The table lists 12 films with (010) faces with their density of states near the Fermi level and work function. All values come from PW91 calculations run in GPAW 26.7.0. Before these calculations, the crystal structures had been relaxed. The method for that was PBEsol.

| crystal | crystal structure | film | DOS within 0.2 eV of the Fermi level (states/eV per atom) | work function (eV) |
|---|---|---|---|---|
| CoReP(010) | Pnma | 5.6 Å | 1.075 | 5.13 |
| FeCo(010) | Cmmm | 8.0 Å | 1.058 | 4.08 |
| Hf2TiNi3(010) | – | 15 Å, Ti at the surface | 0.922 | 4.02 |
| Nb2AsP(010) | Imm2 | 5.1 Å | 0.901 | 4.43 |
| NbMo(010) | Cmmm | 11.4 Å | 0.841 | 4.52 |
| ZrHf2Ni3(010) | – | 15 Å, Zr at the surface | 0.735 | 3.57 |
| HfNi(010) | – | 15 Å, Hf at the surface | 0.731 | 3.86 |
| ZrTiSi2(010) | P2_1/m | 7.4 Å | 0.601 | 3.73 |
| NiPtSiGe(010) | Pmc2_1 | 11.8 Å | 0.487 | 4.71 |
| Al2Cu(010) | Cmmm | 11.6 Å | 0.369 | 4.47 |
| PdSi(010) | Pnma | 6.8 Å | 0.325 | 4.60 |
| AgAu2(010) | Immm | 6.1 Å | 0.306 | 4.82 |

The density of states near the Fermi level and the work function do not track each other here. Knowing one tells you little about the other. Group the crystals. The 3 that contain hafnium have a mean work function of 3.82 eV. The remaining ones have a mean of 4.50 eV. CoReP(010) and FeCo(010) almost match in density of states near the Fermi level: 1.075 states/eV per atom against 1.058 states/eV per atom. In work function they differ clearly: 5.13 eV against 4.08 eV.